## Calculated density of states near the Fermi level and Fermi velocity for crystals of two elements

Calculated with LDA in PySCF: density of states near the Fermi level and Fermi velocity of 9 crystals of two elements. Before these calculations, all structures had been relaxed with r2SCAN. Unlike the other columns, the mean atomic mass needs no calculation. The formula fixes it.

```
crystal   structure  mean atomic mass (u)  DOS within 0.2 eV of the Fermi level (states/eV per atom)  mean Fermi velocity (×10⁵ m/s)
Zr3Cu    Cu3Au type                  84.3                                                      1.246                            2.94
AgW       CsCl type                 145.9                                                      1.227                            3.74
AlRu      CsCl type                  64.0                                                      0.775                            5.73
ReW2           Fmmm                 184.6                                                      0.699                            7.18
LaTe      rock salt                 133.3                                                      0.592                            8.10
HgSe      rock salt                 139.8                                                      0.538                            6.78
Ta3Ru        P4/mmm                 161.0                                                      0.436                            5.42
AlSb           Cmcm                  74.4                                                      0.418                            7.24
CoSi2      fluorite                  38.4                                                      0.343                            7.44
```

The Fermi velocity ranges from 2.94 ×10⁵ m/s for Zr3Cu to 8.10 ×10⁵ m/s for LaTe. Density of states near the Fermi level and Fermi velocity tend to move in opposite directions. A higher density of states near the Fermi level usually comes with a lower Fermi velocity. ReW2 and Ta3Ru go against this. ReW2 has the higher density of states near the Fermi level (0.699 states/eV per atom against 0.436 states/eV per atom), yet its Fermi velocity is higher: 7.18 ×10⁵ m/s against 5.42 ×10⁵ m/s.